Computed maximum gap near the Fermi level and change in volume per atom in point defects in crystals that contain indium

For 7 point defects in crystals that contain indium I calculated the maximum gap near the Fermi level and change in volume per atom with r2SCAN+rVV10, using the unnamed code. The results are in the table.

| crystal | crystal structure | defect | max. gap near the Fermi level (eV) | change in volume (%) |
|---|---|---|---|---|
| InS | Pnnm | 6.25% Pb | 0.42 | −0.73 |
| Ga5InN6 | P3m1 | Si-doped, cell of 36 atoms | 0.69 | −0.39 |
| InSe | R3m | 7.14% Au | 0.34 | −0.34 |
| Ga3InAs4 | Amm2 | Sn-doped, cell of 32 atoms | 0.43 | 1.06 |
| ScAlInN3 | P-3m1 | Pb-doped, cell of 48 atoms | 0.53 | 1.80 |
| AlGaIn2O6 | R3 | Sn-doped, cell of 40 atoms | 2.46 | 3.47 |
| Ba2In2O5 | Ima2 | Se-doped, cell of 36 atoms | 1.18 | 4.28 |

In terms of change in volume per atom, Se-doped Ba2In2O5 was at the top with 4.28 % and InS with 6.25% Pb at the bottom with −0.73 %. There was a general tendency for a larger change in volume per atom to go with a larger maximum gap near the Fermi level. This did not hold for Sn-doped Ga3InAs4 compared with Si-doped Ga5InN6. With a larger change in volume per atom of 1.06 % against −0.39 %, Sn-doped Ga3InAs4 still had a smaller maximum gap near the Fermi level, 0.43 eV against 0.69 eV.